The values below are elastic constant C33 and Poisson's ratio of 10 crystals that contain caesium, computed with PBEsol as implemented in VASP 6.6.1.

| crystal | structure | C33 (GPa) | Poisson's ratio |
|---|---|---|---|
| Cs2Pt | P6_3/mmc | 21.0 | 0.3303 |
| Cs2ScAgCl6 | P4/mmm | 25.1 | 0.2647 |
| CsHgSb | P6_3/mmc | 27.2 | 0.2717 |
| Cs2Sn2O3 | R-3m | 33.0 | 0.2042 |
| Cs2Mg2I3Br3 | P-6m2 | 34.8 | 0.3664 |
| CsZn4Sb2As | P4/mmm | 35.8 | 0.3116 |
| CsKMgTe2 | P-4m2 | 36.1 | 0.3503 |
| CsMg4As2P | P4/mmm | 41.4 | 0.2163 |
| CsSnI2Br | P4/mmm | 48.6 | 0.3046 |
| CsNaNb2O6 | P4/mmm | 386.3 | 0.2555 |

The highest Poisson's ratio in the table belongs to Cs2Mg2I3Br3 (0.3664), the lowest to Cs2Sn2O3 (0.2042). Across the table, knowing the elastic constant C33 of a crystal says little about its Poisson's ratio.